Transverse speed of sound, elastic constant C11, minimum optical phonon frequency and elastic constant C13 of crystals of three elements

Below are 20 crystals of three elements. For each, the table gives transverse speed of sound, elastic constant C11, minimum optical phonon frequency and elastic constant C13, calculated with PET-OMAD-S in UPET 0.3.1.

```
crystal    structure  transverse speed of sound (km/s)  C11 (GPa)  min. optical phonon at Γ (cm⁻¹)  C13 (GPa)
Pb2HN           R-3m                              2.08      104.7                             -353         24
NbSnC2         P-3m1                              3.00      284.3                             -148         66
LiW6Se8          R-3                              1.62       78.7                              -92         47
MgHg2Te3       I-4m2                              1.12       53.1                               11         33
Hg5Te2Se3        R3m                              1.23       66.9                               14         32
Ti2Nb4C3       P-3m1                              3.07      341.3                               45         93
CsYTe2          R-3m                              1.78       48.6                               54         20
CsInS2          R-3m                              2.05       71.2                               55         28
YAgSn          P-62m                              2.28      115.1                               61         59
Cu2AgRu         P3m1                              2.22      265.9                               63        103
Ga2PdSi2       P-3m1                              2.14      107.9                               75         63
CaPd2P2       I4/mmm                              2.84      184.5                               78         95
Lu3InN4       I4/mmm                              3.32      258.1                              112         61
TiWC           I-4m2                              2.89      451.6                              114        138
Hf2TiC3       I4/mmm                              3.96      447.7                              125         87
ZrWC            P3m1                              2.60      372.0                              128        138
Ti2MoN3        P-3m1                              4.23      448.5                              131        239
YAsO4         I4_1/a                              3.43      251.6                              145         93
SrB2C2        I4/mcm                              4.96      384.9                              146         29
Ta2NbN3          P-6                              3.71      467.0                              153        152
```

- As a rule, a higher transverse speed of sound goes with a higher elastic constant C11. Some crystals may not follow it.
- Not every crystal fits. YAsO4 has a higher transverse speed of sound than ZrWC (3.43 km/s against 2.60 km/s), but a lower elastic constant C11 (251.6 GPa against 372.0 GPa).
- This is not the only exception. CaPd2P2 has a higher transverse speed of sound than Cu2AgRu, at 2.84 km/s against 2.22 km/s. But the elastic constant C11 of CaPd2P2 is lower than that of Cu2AgRu: 184.5 GPa compared with 265.9 GPa.

Some entries in the table are negative. These are imaginary frequencies, written with a minus sign. They tell us that the structure is unstable as given.